## Density and mean nearest-neighbour distance of crystals that contain oxygen

The following table covers 13 crystals that contain oxygen. Their density and mean nearest-neighbour distance are not measured values but results of PET-MAD-S 1.6 calculations that I carried out with UPET 0.3.1. Unlike the other columns, the mean atomic mass was not calculated but derived from the formula of each crystal.

| crystal | structure | density (g/cm³) | mean atomic mass (u) | mean nearest-neighbour distance (Å) |
|---|---|---|---|---|
| K3Cr2AgO8 | P-3m1 | 3.4 | 33 | 1.9142 |
| TiGe2O6 | C2 | 3.5 | 32 | 1.7475 |
| YScO3 | P3m1 | 4.9 | 36 | 2.1629 |
| SrO | rock salt | 5.0 | 52 | 2.5823 |
| ScGaO3 | R-3 | 5.1 | 33 | 1.9672 |
| Sr4VAlO8 | C2/m | 5.1 | 40 | 2.0750 |
| SnSO | P2_13 | 5.9 | 56 | 2.2917 |
| VAg3O4 | C2/c | 6.3 | 55 | 1.9128 |
| Ba2TiSnO6 | Fm-3m | 6.6 | 54 | 2.1697 |
| HfTiSn2O6 | Amm2 | 6.8 | 56 | 1.9641 |
| Ba2LuCu3O6 | P4/mmm | 7.0 | 61 | 2.0627 |
| TiSnPb2O6 | Fm-3m | 8.7 | 68 | 2.1424 |
| ZrHf2Pb3O9 | P4/mmm | 9.5 | 81 | 2.2373 |

Where one crystal has a higher density than another, its mean atomic mass is in most cases higher too. Compared with SnSO, Ba2TiSnO6 has a higher density, 6.6 g/cm³ against 5.9 g/cm³. Its mean atomic mass, however, is lower: 54 u for Ba2TiSnO6 and 56 u for SnSO. SnSO has heavier atoms than Ba2TiSnO6 but is still less dense, since each atom takes up more room (15.659 Å³ against 13.421 Å³). Of the crystals in the table, ZrHf2Pb3O9 has the highest density (9.5 g/cm³) and K3Cr2AgO8 the lowest (3.4 g/cm³).

These calculations say nothing about whether every crystal listed can be made, and some exist only on paper.